# Crystals of space group Cm and their calculated minimum direct gap and volume per atom

For 12 crystals of space group Cm, the minimum direct gap and volume per atom were calculated with PBEsol, using Quantum ESPRESSO, and are collected in the table that follows. The column of mean atomic masses is derived from the formulas and not from the calculations.

| crystal | minimum direct gap (eV) | mean atomic mass (u) | volume per atom (Å³) |
|---|---|---|---|
| Al2GaB3N6 | 4.13 | 20 | 8.3 |
| ZnSiO3 | 1.09 | 28 | 9.9 |
| Al2AsN | 1.63 | 36 | 15.6 |
| YAlGaN3 | 2.41 | 38 | 13.1 |
| TaNbAl2O8 | 3.90 | 38 | 11.8 |
| ScAl2InS6 | 1.58 | 41 | 20.4 |
| Y2AlGaN4 | 1.39 | 41 | 14.4 |
| Ga7AsP6 | 1.54 | 53 | 20.5 |
| Ga6AsP5 | 1.39 | 54 | 20.5 |
| GaAl3As4 | 1.31 | 56 | 22.8 |
| Al2In2BAs5 | 0.34 | 67 | 22.6 |
| Zn3CdSe4 | 0.93 | 78 | 23.7 |

- On the whole, crystals with a larger minimum direct gap have a lower mean atomic mass.
- The tendency does not hold in every case. Compare ScAl2InS6 and ZnSiO3: the former has the larger minimum direct gap (1.58 eV against 1.09 eV), but its mean atomic mass is higher (41 u against 28 u).
- Among these crystals, Al2GaB3N6 has the largest minimum direct gap and Al2In2BAs5 the smallest.